Distance to the site's neighbours and substitution energy calculated for indium-doped crystals

The table lists the distance to the site's neighbours and substitution energy of 15 indium-doped crystals, as calculated with PET-OMat-S in UPET.

```
crystal    crystal structure                                                              defect  mean distance to neighbours (Å)  substitution energy (eV)
WS2                        –                                   In-doped, sheet, cell of 36 atoms                           2.5848                       4.2
Si4GeC                  P3m1  In-doped, −2% biaxial strain in the (0001) plane, cell of 24 atoms                           2.5222                       1.2
Zn2SiO4                I-42d                                          In-doped, cell of 42 atoms                           2.1040                       1.2
AlGa2P3                 P3m1                                          In-doped, cell of 48 atoms                           2.5224                       0.9
SiGe                   P-6m2                                          In-doped, cell of 36 atoms                           2.5771                       0.9
MnRhSb          half-Heusler                                          In-doped, cell of 24 atoms                           2.6949                       0.8
Zn2TeS                   R3m                                          In-doped, cell of 28 atoms                           2.7988                       0.7
CdBr2                      –                                   In-doped, sheet, cell of 36 atoms                           2.7592                       0.7
Nb2AlC              P6_3/mmc                                          In-doped, cell of 32 atoms                           3.0454                       0.5
Mg2ZnCu3                R-3m                                          In-doped, cell of 24 atoms                           2.6028                       0.4
SrAl4                 I4/mmm                                          In-doped, cell of 25 atoms                           2.7789                       0.1
SnBiSbTe4                  –                                   In-doped, sheet, cell of 28 atoms                           3.1530                       0.0
MgZnCd2O4               P3m1                                          In-doped, cell of 32 atoms                           2.1044                      -0.7
Cd2HgF6                P-3m1                                          In-doped, cell of 36 atoms                           2.2499                      -0.9
CdO              zinc blende                                          In-doped, cell of 32 atoms                           2.1125                      -1.2
```

For these crystals, the substitution energy cannot be judged from the distance to the site's neighbours, as no clear trend is seen. Of all entries, the distance to the site's neighbours is largest for In-doped SnBiSbTe4 (3.1530 Å) and smallest for In-doped Zn2SiO4 (2.1040 Å).

Defect energies are given for neutral defects, with atoms exchanged with the pure elements.